Below are the Young's modulus and maximum atomic spin moment of 9 crystals of two elements. All values were calculated with r2SCAN using VASP 6.6.1.

| crystal | structure | Young's modulus (GPa) | max. spin moment of an atom (μB) |
|---|---|---|---|
| NiO | R-3m | 263.8 | 1.556 |
| NiO | rock salt | 257.8 | 1.694 |
| Co3Ni | Cu3Au type | 238.6 | 1.933 |
| Fe3As | Pm-3n | 178.8 | 2.708 |
| NdSe | rock salt | 81.4 | 3.050 |
| FePt3 | Cu3Au type | 237.7 | 3.525 |
| MnPt | R-3m | 155.8 | 3.931 |
| MnSe | zinc blende | 39.6 | 4.492 |
| MnS | rock salt | 113.5 | 4.503 |

- MnS comes out on top for maximum atomic spin moment with 4.503 μB, while NiO (R-3m) sits at the bottom with 1.556 μB.
- On the whole, the Young's modulus goes down as the maximum atomic spin moment goes up, although some crystals may not fit the trend.
- A case that breaks the pattern is MnPt next to NdSe. Its maximum atomic spin moment is larger, 3.931 μB compared with 3.050 μB, and still its Young's modulus is higher, 155.8 GPa compared with 81.4 GPa.
- If we take only the 3 crystals that contain nickel, their mean maximum atomic spin moment is 1.728 μB, while the rest of the table averages 3.702 μB.